## A table of crystals of space group P2_13 with linear thermal expansion coefficient at 300 K and density

The table below has 18 crystals of space group P2_13 in it. The columns are linear thermal expansion coefficient at 300 K and density. None of it is measured. It all comes from PET-OMAD-S runs in UPET 0.3.1.

| crystal | linear thermal expansion at 300 K (×10⁻⁶/K) | density (g/cm³) |
|---|---|---|
| NiAsSe | 12.3 | 7.3 |
| NiAsS | 10.0 | 6.2 |
| AlRu | 8.6 | 7.8 |
| PdSi | 15.0 | 8.0 |
| PdBiSe | 10.6 | 9.9 |
| AlPd | 12.1 | 7.8 |
| ReSi | 6.5 | 13.2 |
| PtBiSe | 9.6 | 12.0 |
| SnSO | 7.7 | 5.9 |
| GaPt | 12.9 | 14.9 |
| CoAsS | 8.4 | 6.6 |
| OsSi | 4.4 | 13.6 |
| PdAsS | 8.8 | 6.8 |
| PdAsSe | 8.7 | 7.7 |
| ZrSO | 5.2 | 5.1 |
| NiBiSe | 12.1 | 9.9 |
| IrSbSe | 6.7 | 11.0 |
| CoSbS | 9.0 | 7.4 |

The linear thermal expansion coefficient at 300 K runs from 4.4 ×10⁻⁶/K for OsSi up to 15.0 ×10⁻⁶/K for PdSi. In this set of crystals, the density and the linear thermal expansion coefficient at 300 K don't show a clear connection. Average the linear thermal expansion coefficient at 300 K over the 3 crystals that contain nickel. You get 11.5 ×10⁻⁶/K. Over the rest, 8.9 ×10⁻⁶/K.